Calculations with HSE06@PBE in GPAW provided the gap between filled and empty levels and maximum atomic spin moment of the 15 point defects in crystals that contain oxygen listed here. The crystal structures were relaxed beforehand with PBE.

```
crystal,crystal structure,defect,gap between filled and empty levels (eV),max. spin moment of an atom (μB)
HfSn3O8,C2/m,12.5% N,2.869,0.314
HfSnO4,Cmmm,"N-doped, cell of 24 atoms",2.762,0.278
MgO2,Pa-3,12.5% Cl,2.698,0.361
Au2O3,Fdd2,16.7% N,2.210,0.322
SiGeO4,C222_1,"F-doped, cell of 24 atoms",2.159,0.233
AgNO3,R3c,"N vacancy, cell of 39 atoms",2.159,0.229
ZrO2,I4_1/amd,"Zr vacancy, cell of 29 atoms",2.108,0.386
Li2MgPbP2O8,P-3,12.5% N,1.843,0.289
AlGaO3,Cm,16.7% N,1.774,0.294
TaNbO5,Cm,"Mo-doped, cell of 28 atoms",1.728,0.758
ZrHfO4,Pban,"Hf vacancy, cell of 23 atoms",1.702,0.415
MgSn2O3,P2_1/m,"Au-doped, cell of 24 atoms",1.554,0.456
BaLaGaO4,P2_12_12_1,"Ge-doped, cell of 28 atoms",1.233,0.145
ZnBeO2,I-42d,"Au-doped, cell of 32 atoms",1.231,0.318
YInO3,R32,"P-doped, cell of 30 atoms",1.043,0.273
```

Within this set, knowing the gap between filled and empty levels of a crystal says little about its maximum atomic spin moment. The largest maximum atomic spin moment belongs to Mo-doped TaNbO5 (0.758 μB). The smallest belongs to Ge-doped BaLaGaO4 (0.145 μB).